Crystals that contain oxygen: calculated band gaps

We calculate the band gaps of 7 crystals that contain oxygen with PBEsol0, using PySCF, and collect the results in the table below. Before these calculations, another method, r2SCAN, relaxed the structures. The mean atomic mass is not a result of the calculations. It follows directly from the formula.

```
crystal                    band gap (eV)  mean atomic mass (u)
Ca3PbO (Pm-3m)                     0.000                 68.69
GeSnO4 (Cmmm)                      3.257                 42.56
SrSnO3 (cubic perovskite)          3.388                 50.87
TiGeO4 (Cmmm)                      3.415                 30.75
ZrGeO4 (Cmmm)                      3.488                 37.98
BaTiO3 (P4mm)                      3.907                 46.64
SiGeO4 (Cmmm)                      5.637                 27.45
```

Sort the table by band gap, and the mean atomic mass mostly decreases along it. The tendency breaks for BaTiO3 and TiGeO4. With 3.907 eV against 3.415 eV, the band gap of BaTiO3 is larger, yet its mean atomic mass (46.64 u) is higher than that of TiGeO4 (30.75 u).